These 9 films that contain sulfur are listed with their ionisation energy and band gap, which we calculated with PW91 in SIESTA. Structure relaxation was done first, with PBE, and the values here build on those structures.

| crystal | crystal structure | film | ionisation energy (eV) | band gap (eV) |
|---|---|---|---|---|
| Hf3As2S3(10-10) | P-62m | 6.2 Å | 3.40 | 0.2 |
| TiTl2As2S6(10-10) | P-3 | 11.4 Å | 4.88 | 1.0 |
| GaCuS2(100) | Pmn2_1 | 5.7 Å | 5.43 | 1.1 |
| Sn4PbTe2S3(11-20) | R3m | 4.3 Å | 4.64 | 1.3 |
| SrCaTeS(11-20) | R3m | 6.6 Å | 3.64 | 1.3 |
| Cd5Te2Se2S(11-20) | R3m | 4.5 Å | 5.74 | 2.2 |
| CaMg2Sn2S5(100) | I4/mmm | 4.0 Å | 4.99 | 2.2 |
| Zn5SeS4(11-20) | R3m | 5.8 Å | 6.05 | 2.6 |
| MgZn2SeS2(11-20) | P3m1 | 4.0 Å | 6.07 | 3.1 |

A larger band gap usually comes with a higher ionisation energy here, with some exceptions. Take SrCaTeS(11-20) and TiTl2As2S6(10-10): the band gap is larger for SrCaTeS(11-20) (1.3 eV against 1.0 eV), but the ionisation energy is lower (3.64 eV against 4.88 eV).

Split the table: the 3 crystals that contain selenium average 2.6 eV in band gap, the remaining ones 1.2 eV. The largest band gap belongs to MgZn2SeS2(11-20), at 3.1 eV, and the smallest band gap to Hf3As2S3(10-10), at 0.2 eV.